We use MACE to calculate, with MACE-MPA-0, the elastic constant C11 and Debye temperature of 11 crystals of three elements. The table collects the results.

```json
[
  {"crystal": "Mg4VN4", "structure": "P-43m", "C11 (GPa)": 249, "elastic Debye temperature (K)": 723.9},
  {"crystal": "Sc2PN", "structure": "P4/mmm", "C11 (GPa)": 230, "elastic Debye temperature (K)": 646.6},
  {"crystal": "TaNbC2", "structure": "P3m1", "C11 (GPa)": 606, "elastic Debye temperature (K)": 553.5},
  {"crystal": "CsNbO3", "structure": "cubic perovskite", "C11 (GPa)": 296, "elastic Debye temperature (K)": 541.8},
  {"crystal": "HfMoN2", "structure": "P-6m2", "C11 (GPa)": 432, "elastic Debye temperature (K)": 496.2},
  {"crystal": "AlWN2", "structure": "P3m1", "C11 (GPa)": 346, "elastic Debye temperature (K)": 431.0},
  {"crystal": "CoCu2Pt", "structure": "P4mm", "C11 (GPa)": 282, "elastic Debye temperature (K)": 344.3},
  {"crystal": "CeYO3", "structure": "P3m1", "C11 (GPa)": 194, "elastic Debye temperature (K)": 324.3},
  {"crystal": "Ba4SrO5", "structure": "I4/m", "C11 (GPa)": 116, "elastic Debye temperature (K)": 305.7},
  {"crystal": "FeCu3Sb2", "structure": "P4mm", "C11 (GPa)": 110, "elastic Debye temperature (K)": 247.0},
  {"crystal": "SiSnSe4", "structure": "I-4", "C11 (GPa)": 28, "elastic Debye temperature (K)": 159.0}
]
```

We find the highest Debye temperature for Mg4VN4, at 723.9 K, and the lowest Debye temperature for SiSnSe4, at 159.0 K. The elastic constant C11 and the Debye temperature mostly go up together in this table. Compare HfMoN2 and Mg4VN4. The elastic constant C11 of HfMoN2 is higher, 432 GPa against 249 GPa, but its Debye temperature is lower: 496.2 K against 723.9 K. The trend fails for AlWN2 and Sc2PN too. Here AlWN2 carries the higher elastic constant C11 (346 GPa against 230 GPa), while the Debye temperature of AlWN2, 431.0 K, is lower than the 646.6 K of Sc2PN. If we take the 4 crystals that contain nitrogen, their Debye temperature averages 574.4 K. The rest average 353.7 K.